### Films with (100) faces that contain tin: calculated work function and surface energy

For 8 films with (100) faces that contain tin, we calculated the work function and surface energy with r2SCAN, using GPAW. The results are collected in the table below.

| crystal | crystal structure | film | work function (eV) | surface energy (J/m²) |
|---|---|---|---|---|
| CuAg2Sn(100) | Pmmn | 9.2 Å | 4.5 | 0.73 |
| Ag3Sn(100) | Pmmn | 7.2 Å | 4.4 | 0.72 |
| SnPbTeS(100) | Pmmn | 6.5 Å | 4.1 | 0.47 |
| Sn3TeSe2(100) | Immm | 6.5 Å | 4.3 | 0.44 |
| GeSn(100) | C2/m | 8.1 Å | 4.2 | 0.43 |
| SnPb2Se3(100) | I4/mmm | 6.4 Å | 4.2 | 0.52 |
| NiAg2Sn(100) | P4/nmm | 6.3 Å | 4.5 | 1.04 |
| Cu3Sn(100) | Pmmn | 8.5 Å | 4.7 | 0.97 |

Of all entries, Cu3Sn(100) shows the largest work function and SnPbTeS(100) the smallest, at 4.7 eV and 4.1 eV respectively. As a rule, though not without exceptions, the crystals with the higher surface energies also show the larger work functions. An example that departs from the trend is SnPbTeS(100). Its surface energy of 0.47 J/m² lies above the 0.43 J/m² of GeSn(100), yet its work function is smaller: 4.1 eV against 4.2 eV.